**Calculated density and volume per atom for crystals that contain praseodymium**

We start from a table of 21 crystals that contain praseodymium. The columns give the density and volume per atom, which were obtained from PBE calculations run in VASP. One column is different: the mean atomic mass is simply taken from the formula of each crystal.

```
crystal     structure  density (g/cm³)  mean atomic mass (u)  volume per atom (Å³)
KPrI4           P-6m2             2.58                114.60                  73.9
Cs3Pr           Fm-3m             2.90                134.91                  77.2
Cs3Pr          P6/mmm             3.09                134.91                  72.4
NaPr               Cm             3.81                 81.95                  35.7
NaPr               P1             3.81                 81.95                  35.7
RbPrSn           Pmmm             4.12                115.03                  46.4
PrYSe3             P1             4.28                 93.35                  36.2
PrBe3Si            P1             4.41                 39.21                  14.8
PrBe3Si          I4mm             4.43                 39.21                  14.7
KPrI4           F-43m             4.45                114.60                  42.8
RbPrSn             P1             5.14                115.03                  37.1
PrMgH          P4/mmm             5.16                 55.41                  17.8
LiPr3N2        I4/mmm             5.21                 76.28                  24.3
PrScO            Fmm2             5.35                 67.29                  20.9
PrB       zinc blende             5.52                 75.86                  22.8
Pr2B      cubic Laves             5.79                 97.54                  28.0
Pr2SbSe2        P-3m1             6.34                112.30                  29.4
PrCuAs2          I4mm             6.71                 88.58                  21.9
Pr4O            Im-3m             9.93                115.93                  19.4
PrIrH2         P4/mmm            12.78                 83.79                  10.9
PrOs4B         P4/mmm            14.08                152.11                  17.9
```

The density ranges from 2.58 g/cm³ for KPrI4 (P-6m2) up to 14.08 g/cm³ for PrOs4B. As a rule, a higher density tends to come with a smaller volume per atom in this table, though not in every case. Compare Pr2SbSe2 and PrBe3Si (P1). Pr2SbSe2 has the higher density, 6.34 g/cm³ against 4.41 g/cm³. But its volume per atom, 29.4 Å³, is larger than the 14.8 Å³ of PrBe3Si (P1). Pr2SbSe2 takes up more room per atom than PrBe3Si (P1), yet it is denser. Its atoms are simply heavier on average, 112.30 u compared with 39.21 u. PrBe3Si (P1) and KPrI4 (F-43m) are close in density (4.41 g/cm³ and 4.45 g/cm³) and still differ clearly in volume per atom (14.8 Å³ and 42.8 Å³). Among the crystals, 3 contain boron. Their density averages 8.46 g/cm³, and that of the other crystals averages 5.25 g/cm³.